**Table of maximum atomic spin moment and density for crystals that contain lanthanum**

This table lists the maximum atomic spin moment and density of 12 crystals that contain lanthanum, as calculated with r2SCAN in VASP.

<table>
<tr><th>crystal</th><th>structure</th><th>max. spin moment of an atom (μB)</th><th>density (g/cm³)</th></tr>
<tr><td>La3TiO6</td><td>P-62m</td><td>0.58</td><td>4.601</td></tr>
<tr><td>La2AlRuO6</td><td>P4/mmm</td><td>0.73</td><td>7.179</td></tr>
<tr><td>LaTi2AlO6</td><td>Pmn2_1</td><td>0.81</td><td>5.241</td></tr>
<tr><td>La2ScRuO6</td><td>I4/m</td><td>0.82</td><td>6.756</td></tr>
<tr><td>LaTiTaNbO8</td><td>P2</td><td>0.83</td><td>6.411</td></tr>
<tr><td>KLaRu2O6</td><td>I-42m</td><td>1.40</td><td>6.515</td></tr>
<tr><td>Ba2LaRuO6</td><td>P-1</td><td>2.10</td><td>6.468</td></tr>
<tr><td>NaLa2FeO6</td><td>R-3</td><td>2.58</td><td>6.134</td></tr>
<tr><td>La2TiFeO6</td><td>Amm2</td><td>3.59</td><td>4.049</td></tr>
<tr><td>LaFeO3</td><td>R3m</td><td>3.92</td><td>6.692</td></tr>
<tr><td>La2Mn2Se2O3</td><td>I4/mmm</td><td>4.35</td><td>6.099</td></tr>
<tr><td>LaGdO3</td><td>P3m1</td><td>6.75</td><td>7.478</td></tr>
</table>

For this set of crystals, maximum atomic spin moment and density vary without any clear connection.